Table of band gap and effective electron mass for crystals that contain sodium

Using Elk 10.4.9 with PBE, we calculated the band gap and effective electron mass for 11 crystals that contain sodium. The table shows what came out. All structures used here had first been relaxed with PBEsol. The column with the mean atomic mass needs no calculation, since the formula fixes it.

| crystal | structure | band gap (eV) | electron mass (mₑ) | mean atomic mass (u) |
|---|---|---|---|---|
| Na3LiH4 | Pm-3m | 3.586 | 0.643 | 10.0 |
| Na2MgF4 | I4/mmm | 5.944 | 0.570 | 20.9 |
| Na2Be3S4 | P-6m2 | 2.461 | 0.572 | 22.4 |
| NaScO2 | R-3m | 4.099 | 1.139 | 25.0 |
| KNaZrN2 | P-4m2 | 1.525 | 0.530 | 36.3 |
| CsNaH2 | R-3m | 2.185 | 0.509 | 39.5 |
| NaBrF | I4/mmm | 0.913 | 0.686 | 40.6 |
| Na2Te | antifluorite | 2.114 | 0.216 | 57.9 |
| NaLi3I4 | Pm-3m | 4.173 | 0.300 | 68.9 |
| NaI | rock salt | 3.742 | 0.265 | 74.9 |
| KNaI2 | R-3m | 3.841 | 0.298 | 79.0 |

The band gap spans from 0.913 eV for NaBrF to 5.944 eV for Na2MgF4. Knowing the mean atomic mass of a crystal here tells us little about its band gap. It is well known that PBE usually underestimates band gaps compared with measurement.